Crystals of space group I4/mcm compared by densities of states near the Fermi level

This table collects 11 crystals of space group I4/mcm together with their densities of states near the Fermi level. The values come from calculations with PBE, run in GPAW. A different method, PBEsol, was used earlier to relax the crystal structures. The mean atomic mass only depends on which atoms are in the formula, so it is not part of the calculated results.

```
crystal,mean atomic mass (u),DOS within 0.2 eV of the Fermi level (states/eV per atom)
Ta2Co,140,0.834
Co2Ir,103,1.390
Hf2Ge,143,0.387
Zr2Ni,80,1.026
AuPb2,204,0.391
MgSb2,89,0.437
PdGe2,84,0.403
SrRuO3,47,0.466
CuIr2,149,1.387
PdPb2,174,0.486
Zr2Fe,79,0.967
```

The highest density of states near the Fermi level belongs to Co2Ir (1.390 states/eV per atom), and the lowest to Hf2Ge (0.387 states/eV per atom). The density of states near the Fermi level does not follow the mean atomic mass in any clear way for these crystals.